Properties of point defects in crystals that contain germanium: gap between filled and empty levels and maximum atomic spin moment

For 6 point defects in crystals that contain germanium, the gap between filled and empty levels and maximum atomic spin moment were computed with TASK using GPAW, and the results are given in the table. Structural relaxation preceded the calculations and was carried out with r2SCAN.

```
crystal	crystal structure	defect	gap between filled and empty levels (eV)	max. spin moment of an atom (μB)
HfGe3O8	Cmmm	12.5% N	2.521	0.4
Si9Ge	Cm	Si vacancy (site 8 of 9), cell of 29 atoms	0.000	0.2
SiGe	zinc blende	Nb-doped, cell of 54 atoms	0.000	0.9
GeTe	R3m	V-doped, cell of 32 atoms	0.603	2.7
TiGeO4	Cmmm	25% N	1.145	0.4
GeSe2	I-42d	Bi-doped, cell of 48 atoms	0.288	0.1
```

Within this set, the maximum atomic spin moment does not follow the gap between filled and empty levels in any recognizable way.